# Films that contain selenium, calculated ionisation energy and minimum direct gap

Below are ionisation energy and minimum direct gap of 8 films that contain selenium. All values were calculated with optB88-vdW in VASP. Structures had been relaxed with PBEsol before these calculations.

\begin{tabular}{lrrrr}
\hline
crystal & crystal structure & film & ionisation energy (eV) & minimum direct gap (eV) \\
\hline
Os3Te2Se4(001) & – & 9 Å, Te at the surface & 4.78 & 0.270 \\
K2SeBr2O5(11-20) & – & 12 Å, Se at the surface & 6.04 & 2.279 \\
MgPbSeS(11-20) & R3m & 6.0 Å & 4.74 & 0.894 \\
Pb2SeS(110) & P4/mmm & 12.0 Å & 4.60 & 0.973 \\
CdSe(10-10) & wurtzite & 18.7 Å & 5.86 & 0.892 \\
Ge5Te2Se2S(010) & Cm & 8.0 Å & 4.99 & 0.787 \\
GeSnTeSe(010) & R3m & 8.4 Å & 4.86 & 0.722 \\
OsSe2(001) & – & 9 Å, Se at the surface & 5.01 & 0.282 \\
\hline
\end{tabular}

K2SeBr2O5(11-20) has the highest ionisation energy in the table, 6.04 eV, and Pb2SeS(110) the lowest, 4.60 eV. Sorting by the ionisation energy leaves the minimum direct gap without a clear pattern.